# Sheets that contain chlorine: energy above the bulk, mean nearest-neighbour distance and layer spacing

The table below lists the energy above the bulk, mean nearest-neighbour distance and layer spacing of 12 sheets that contain chlorine, calculated with MACE-MPA-0+D3(BJ) in MACE.

```
crystal         form  energy above the bulk (J/m²)  mean nearest-neighbour distance (Å)  layer spacing (Å)
HfCdCl6     2 layers                          0.19                                2.488             5.9509
Ti2BrN2Cl   2 layers                          0.33                                2.176             8.0888
BeCl2       4 layers                          0.24                                2.254             6.0540
LiBiBr2Cl2  5 layers                          0.21                                2.668             4.9501
ZrTiN2Cl2   3 layers                          0.31                                2.213             8.0809
Ga4N3Cl3    2 layers                          0.33                                1.963             7.1972
MnPbI2Cl2   2 layers                          0.23                                2.752             6.5676
MnZnPCl     3 layers                          0.26                                2.364             6.5070
CuCl2       4 layers                          0.20                                2.281             5.7536
Re3S4Cl     2 layers                          0.55                                2.377             7.8746
Bi4AsTe4Cl  2 layers                          0.43                                3.030             9.8193
ZnCdCl4     2 layers                          0.23                                2.519             5.7819
```

The layer spacing was largest for Bi4AsTe4Cl (9.8193 Å) and smallest for LiBiBr2Cl2 (4.9501 Å). In most cases, the crystals with the larger layer spacing also showed the higher energy above the bulk. The trend did not hold for HfCdCl6 and LiBiBr2Cl2: HfCdCl6 had the larger layer spacing (5.9509 Å, against 4.9501 Å for LiBiBr2Cl2), but its energy above the bulk, 0.19 J/m², was lower than that of LiBiBr2Cl2, 0.21 J/m². We split the table into the 3 crystals that contain nitrogen and the rest. Their mean layer spacings were 7.7890 Å and 6.5843 Å.